# Table of maximum atomic spin moment, substitution energy and maximum gap near the Fermi level for manganese-doped crystals

Listed below are 12 manganese-doped crystals. For each, the maximum atomic spin moment, substitution energy and maximum gap near the Fermi level were calculated with PBEsol, using the unnamed plane-wave code.

```
crystal	crystal structure	defect	max. spin moment of an atom (μB)	substitution energy (eV)	max. gap near the Fermi level (eV)
CaF2	fluorite	Mn-doped, cell of 24 atoms	4.51	5.411	3.5
CdTe	wurtzite	Mn-doped, cell of 36 atoms	4.27	0.930	0.6
ZnTe	zinc blende	Mn-doped, cell of 32 atoms	4.22	1.002	1.1
MgGeO3	R-3	Mn-doped, cell of 40 atoms	4.15	3.304	1.3
MgSiN2	Pna2_1	Mn-doped, cell of 32 atoms	3.95	2.241	2.0
ZnO	zinc blende	Mn-doped, cell of 54 atoms	3.93	0.502	0.3
CdSiP2	I-42d	Mn-doped, cell of 40 atoms	3.91	0.550	0.8
NiO	R-3m	Mn-doped, cell of 28 atoms	3.84	-1.424	0.4
MgZnO2	Cm	Mn-doped, cell of 24 atoms	3.82	0.566	0.8
MgZn3O4	Cm	Mn-doped, −2.4% biaxial strain in the (11-20) plane, cell of 32 atoms	3.75	0.602	0.3
Cu2O	Pn-3m	Mn-doped, cell of 24 atoms	3.18	0.148	0.3
PbTiO3	P4mm	Mn-doped, cell of 40 atoms	2.33	4.613	1.3
```

The mean maximum gap near the Fermi level is 0.7 eV for the 7 crystals that contain oxygen. It is 1.6 eV for the remaining crystals. A larger maximum gap near the Fermi level tends to go with a higher substitution energy. The rule does not hold for every pair. Against the trend, the substitution energy of Mn-doped CdSiP2 is lower than that of Mn-doped MgZn3O4, at 0.550 eV against 0.602 eV. This holds although the maximum gap near the Fermi level of Mn-doped CdSiP2 is larger, at 0.8 eV against 0.3 eV. All defects are neutral. Their energies refer to atoms exchanged with the pure elements.